### Calculated longitudinal speed of sound and transverse speed of sound of crystals of space group Cm

This report covers 13 crystals of space group Cm. Their longitudinal speed of sound and transverse speed of sound were obtained from PET-MAD-S 1.6 calculations carried out in UPET and are given in the following table.

```
crystal         longitudinal speed of sound (km/s)  transverse speed of sound (km/s)
Si4GeC5                                      10.60                             6.690
ZrHf2TiN4                                     6.30                             3.652
Y5GaN6                                        6.12                             3.176
YGaIn4N6                                      5.71                             2.889
Si3Ge7                                        5.36                             3.113
SiGe6Sn4C                                     4.53                             2.605
In6Sb2As2PN                                   3.95                             2.059
Cu4GeSnTe6                                    3.62                             1.859
Ga4Te2SeS3                                    3.60                             2.178
AlGa2Cd3Sb3Te3                                3.58                             1.945
Zn3HgTe2Se2                                   3.53                             1.842
Ag10P2S8ICl3                                  3.43                             1.387
Zn3Cd5Te8                                     3.32                             1.689
```

Of the crystals in the table, Si4GeC5 has the highest longitudinal speed of sound, at 10.60 km/s, and Zn3Cd5Te8 the lowest, at 3.32 km/s. Where the longitudinal speed of sound is higher, the transverse speed of sound is usually higher too. The comparison of YGaIn4N6 with Si3Ge7 runs against this tendency. Although the longitudinal speed of sound of YGaIn4N6 is higher, at 5.71 km/s compared with 5.36 km/s, its transverse speed of sound of 2.889 km/s is lower than the 3.113 km/s of Si3Ge7. The 3 crystals that contain silicon have a mean longitudinal speed of sound of 6.83 km/s, compared with 4.32 km/s for the others.